Values: maximum atomic spin moment and maximum gap near the Fermi level of 7 point defects in crystals that contain fluorine, obtained from PBE+D3(BJ) calculations run in GPAW 26.7.0.

```
crystal,crystal structure,defect,max. spin moment of an atom (μB),max. gap near the Fermi level (eV)
CuHClF,R3m,"Co-doped, −1% biaxial strain in the (0001) plane, cell of 32 atoms",1.806,0.689
PbF4,I4/mmm,"F vacancy (1-fold site), cell of 24 atoms",0.217,0.962
TiSnF8,Cmmm,"Bi-doped, cell of 40 atoms",0.213,2.000
SbOF,Pnma,"Se-doped, cell of 24 atoms",0.276,2.451
SbAsF6,Pm,"Ge-doped, cell of 32 atoms",0.268,2.861
Mg3Cl5F,P3m1,"Cl interstitial, cell of 37 atoms",0.251,3.592
BiF5,I4/m,"Hf-doped, cell of 24 atoms",0.385,3.632
```

At the extremes of maximum gap near the Fermi level stand Hf-doped BiF5 with 3.632 eV and Co-doped CuHClF with 0.689 eV. Sorting by maximum gap near the Fermi level gives no clear order in maximum atomic spin moment.